Computed maximum zone-centre phonon frequency without LO shift and band gap for a set of crystals of four elements

Using Quantum ESPRESSO, we computed the maximum zone-centre phonon frequency without LO shift and band gap of 6 crystals of four elements at the PBE level. The results are listed in the table.

| crystal | structure | max. phonon at Γ, no LO shift (cm⁻¹) | band gap (eV) |
|---|---|---|---|
| RbPb2PBr2 | P-6m2 | 201.13 | 0.287 |
| Mg2Cd2TeSe3 | Cm | 276.75 | 1.000 |
| SrLi3InTe4 | P-43m | 333.60 | 0.913 |
| LaInCu2O4 | C2/m | 630.65 | 1.100 |
| Sr2ZrHfO6 | I4/m | 793.02 | 3.892 |
| HfAl2PbO6 | P4/mmm | 822.64 | 2.281 |

Of all entries, the band gap is largest for Sr2ZrHfO6, at 3.892 eV, and smallest for RbPb2PBr2, at 0.287 eV. For the majority of entries, a crystal whose maximum zone-centre phonon frequency without LO shift is higher than that of another also has a larger band gap. For SrLi3InTe4 and Mg2Cd2TeSe3 the trend is reversed: SrLi3InTe4 has the higher maximum zone-centre phonon frequency without LO shift of the two (333.60 cm⁻¹ against 276.75 cm⁻¹), while its band gap is smaller (0.913 eV against 1.000 eV). A mean band gap of 2.424 eV is found for the 3 crystals that contain oxygen, and one of 0.733 eV for all others.